## Table of density and volume per atom for crystals of space group C2/m

We use MACE to calculate, with MACE-MPA-0, the density and volume per atom of 8 crystals of space group C2/m. The table collects the results. Unlike the other columns, the mean atomic mass is not a calculated result but follows from the formula.

| crystal | density (g/cm³) | volume per atom (Å³) | mean atomic mass (u) |
|---|---|---|---|
| HfTi3O8 | 5.579 | 11.2 | 38 |
| Ti2TaNbO8 | 5.996 | 11.5 | 41 |
| Fe3P2O10 | 3.631 | 11.9 | 26 |
| MgTa2O6 | 6.964 | 12.8 | 54 |
| FeRuSb2O6 | 6.295 | 13.1 | 50 |
| RuSnPb2O6 | 9.047 | 13.4 | 73 |
| YSc3In2P2N4 | 5.241 | 15.1 | 48 |
| ZnGa4Ni | 6.572 | 17.0 | 67 |

- The volume per atom is largest for ZnGa4Ni and smallest for HfTi3O8: 17.0 Å³ against 11.2 Å³.
- Crystals with a larger volume per atom mostly have a higher mean atomic mass as well.
- Compare YSc3In2P2N4 and MgTa2O6. The volume per atom of YSc3In2P2N4 is larger, 15.1 Å³ against 12.8 Å³, but its mean atomic mass is lower: 48 u against 54 u.